The table below holds the Young's modulus, maximum zone-centre phonon frequency without LO shift, longitudinal speed of sound and Poisson's ratio of 9 crystals of three elements, obtained from HISS calculations performed in the unnamed code.

| crystal | Young's modulus (GPa) | max. phonon at Γ, no LO shift (cm⁻¹) | longitudinal speed of sound (km/s) | Poisson's ratio |
|---|---|---|---|---|
| Y2C3N6 (C2/m) | 131.24 | 2172.37 | 7.10 | 0.306 |
| In3BN4 (P-43m) | 250.71 | 728.28 | 6.83 | 0.290 |
| HfCdN2 (P3m1) | 200.25 | 701.19 | 5.47 | 0.328 |
| Be4CdTe5 (I-4m2) | 88.40 | 530.95 | 4.45 | 0.247 |
| Y3GaO (Pm-3m) | 133.08 | 437.13 | 5.34 | 0.260 |
| Y3AlO (Pm-3m) | 140.92 | 420.47 | 5.83 | 0.243 |
| Mg2Sc6N (Fm-3m) | 119.35 | 387.83 | 6.77 | 0.200 |
| ZnCd3Te4 (P3m1) | 45.93 | 184.88 | 3.43 | 0.327 |
| CsBaBr3 (Pnma) | 16.18 | 147.49 | 2.35 | 0.310 |

A higher longitudinal speed of sound mostly goes with a higher maximum zone-centre phonon frequency without LO shift. Compared with Be4CdTe5, Mg2Sc6N has a higher longitudinal speed of sound, 6.77 km/s against 4.45 km/s, and nevertheless a lower maximum zone-centre phonon frequency without LO shift, 387.83 cm⁻¹ against 530.95 cm⁻¹.